## Results for crystals that contain cadmium: elastic constant C13, elastic constant C44 and elastic constant C12

The table lists the elastic constant C13, elastic constant C44 and elastic constant C12 of 11 crystals that contain cadmium, calculated with PBEsol in GPAW 26.7.0. The formula alone fixes the mean atomic mass, so this column is not a calculated result. These results do not establish that every crystal listed can be synthesised. Some are known only as calculated structures.

```
crystal     structure  C13 (GPa)  C44 (GPa)  mean atomic mass (u)  C12 (GPa)
Ga2CdPbAs4      I-42m       46.1         37                 94.84         47
CdPbSe2          R-3m       49.5         30                119.39         46
CdHgS2          P-4m2       55.2         25                 94.28         39
Ti4AlCdC2       P-6m2       59.3         58                 44.36         76
Na2CdSnTe4      I-42m       11.6          9                 98.44         26
ZnCd2SeS2        P3m1       43.6         18                 72.22         48
CaCd2SbP         P3m1       31.0         23                 83.53         42
CdPdO2         P4/mmm       79.9          8                 62.71        200
Cd2TeS          P-4m2       44.1         20                 96.12         31
MgCdSeS           R3m       48.9         38                 61.94         46
Mg2ZnCdO4        P3m1       90.6         31                 36.30         93
```

A higher elastic constant C12 tends to go with a lower mean atomic mass in this table. CdPbSe2 departs from this tendency: its elastic constant C12 is higher than that of CdHgS2 (46 GPa against 39 GPa), yet its mean atomic mass is higher (119.39 u against 94.28 u).